**Crystals of four elements, computed volume per atom, net spin moment per atom and band gap**

Calculated volume per atom, net spin moment per atom and band gap for 7 crystals of four elements follow. Method: HSE06, program: the unnamed code. Unlike the other columns, mean atomic mass is fixed by the formula.

| crystal | structure | volume per atom (Å³) | mean atomic mass (u) | net moment per atom (μB) | band gap (eV) |
|---|---|---|---|---|---|
| Mg2ZnNiO4 | Pm | 11.8 | 29.58 | 0.25 | 2.23 |
| Ba2SrFe3O9 | P-3m1 | 11.9 | 44.92 | 0.80 | 0.00 |
| SrYFe2O5 | P4/mmm | 12.4 | 40.91 | 1.00 | 0.00 |
| Sr2ScRuO6 | Fm-3m | 12.6 | 41.73 | 0.30 | 1.85 |
| Mn2AlAgO4 | I-42m | 13.0 | 38.59 | 1.25 | 1.43 |
| La2InFeO6 | R-3 | 13.1 | 54.45 | 0.50 | 3.37 |
| MnCoPtGe | F-43m | 14.0 | 95.40 | 1.50 | 0.00 |

Volume per atom is largest for MnCoPtGe, at 14.0 Å³, and smallest for Mg2ZnNiO4, at 11.8 Å³. A higher mean atomic mass generally goes with a larger volume per atom, though not in every case. An exception: Ba2SrFe3O9 has a higher mean atomic mass than Mn2AlAgO4 (44.92 u, 38.59 u), while its volume per atom of 11.9 Å³ is smaller than the 13.0 Å³ of Mn2AlAgO4.